**Computed density of states near the Fermi level and maximum atomic spin moment of point defects in crystals that contain nickel**

Here we have 6 point defects in crystals that contain nickel. Their density of states near the Fermi level and maximum atomic spin moment were computed with vdW-DF2, using SIESTA 5.4.2. The geometries come from an earlier relaxation with PBEsol.

| crystal | crystal structure | defect | DOS within 0.4 eV of the Fermi level (states/eV per atom) | max. spin moment of an atom (μB) |
|---|---|---|---|---|
| InNi3 | Cu3Au type | Ga-doped, cell of 32 atoms | 1.1 | 0.2 |
| FeNiPt | P3m1 | 25% Ga | 0.9 | 2.7 |
| InFeNi6 | P4/mmm | 16.7% Co | 0.9 | 2.7 |
| Fe5Co2Ni2Pt | P4mm | 20% Au | 0.9 | 2.8 |
| Fe3CoNiPd | P4mm | 16.7% Al | 0.8 | 2.9 |
| Mn6Ni16Ge7 | Fm-3m | Pb-doped, cell of 29 atoms | 0.7 | 3.7 |

The highest density of states near the Fermi level in the table belongs to Ga-doped InNi3 (1.1 states/eV per atom), the lowest to Pb-doped Mn6Ni16Ge7 (0.7 states/eV per atom). On the whole, a crystal with a larger maximum atomic spin moment usually has a lower density of states near the Fermi level.